Crystals of space group P4/mmm that contain platinum, maximum zone-centre phonon frequency without LO shift, minimum optical phonon frequency and lattice parameter a

This table holds the calculated maximum zone-centre phonon frequency without LO shift, minimum optical phonon frequency and lattice parameter a of 6 crystals of space group P4/mmm that contain platinum. The calculations were done in SIESTA at the PBEsol level.

```
crystal  max. phonon at Γ, no LO shift (cm⁻¹)  min. optical phonon at Γ (cm⁻¹)   a (Å)
CoPt                                   228.07                              171  2.6564
FePt                                   237.90                              168  2.6889
PtRu                                   212.75                              160  2.7024
NiCu6Pt                                292.09                              108  3.6133
Al2PtRh                                394.28                              103  3.0991
AlInPt6                                264.82                               75  3.9395
```

Crystals with a higher maximum zone-centre phonon frequency without LO shift mostly have a lower minimum optical phonon frequency. CoPt and PtRu go against this tendency. With a maximum zone-centre phonon frequency without LO shift of 228.07 cm⁻¹, CoPt is above PtRu (212.75 cm⁻¹), while the minimum optical phonon frequency of CoPt, 171 cm⁻¹, is higher than that of PtRu, 160 cm⁻¹. The highest maximum zone-centre phonon frequency without LO shift in the table belongs to Al2PtRh, with 394.28 cm⁻¹, and the lowest to PtRu, with 212.75 cm⁻¹.